# Computed defect formation energy and gap between filled and empty levels of point defects in crystals that contain magnesium

For 12 point defects in crystals that contain magnesium we calculated the defect formation energy and gap between filled and empty levels with PBEsol in the unnamed plane-wave code, and the table collects the results.

| crystal | crystal structure | defect | defect formation energy (eV) | gap between filled and empty levels (eV) |
|---|---|---|---|---|
| MgS | P6_3mc | Mg interstitial, cell of 65 atoms | 6.048 | 0.000 |
| Mg2AsI | P3m1 | I vacancy, −0.75% biaxial strain in the (0001) plane, cell of 35 atoms | 3.366 | 0.000 |
| MgZn7O8 | P3m1 | H interstitial, cell of 49 atoms | 1.107 | 0.000 |
| MgZn4Cd3O8 | Cm | Cd interstitial, cell of 33 atoms | 3.146 | 0.111 |
| MgZn6Te7 | R3m | Te-on-Zn antisite (site 6 of 6), cell of 42 atoms | 2.515 | 0.672 |
| Mg2TeS | P3m1 | Te vacancy, cell of 35 atoms | 2.525 | 1.352 |
| MgZnSe2 | R3m | Se vacancy (next to 3 Mg and 1 Zn), cell of 27 atoms | 3.480 | 1.644 |
| MgZnO2 | P-4m2 | Zn-on-Mg antisite, cell of 32 atoms | 2.342 | 1.708 |
| Mg2ZnO3 | P2_1/m | O vacancy (next to 3 Mg and 3 Zn), cell of 23 atoms | 5.073 | 2.178 |
| MgO | rock salt | O vacancy, cell of 53 atoms | 1.247 | 2.470 |
| Mg2HfSiO6 | R3 | O vacancy (1-fold site), cell of 39 atoms | 6.449 | 2.514 |
| MgTiTa2O8 | P2 | O interstitial, cell of 25 atoms | 1.714 | 2.557 |

If you look for a relation between the gap between filled and empty levels and the defect formation energy here, you won't find a clear one. The O vacancy in MgO (2.470 eV) and the O vacancy in Mg2HfSiO6 (2.514 eV) are close in gap between filled and empty levels. In defect formation energy they are clearly apart, at 1.247 eV and 6.449 eV.

The energies refer to neutral defects, where atoms are exchanged with the pure elements.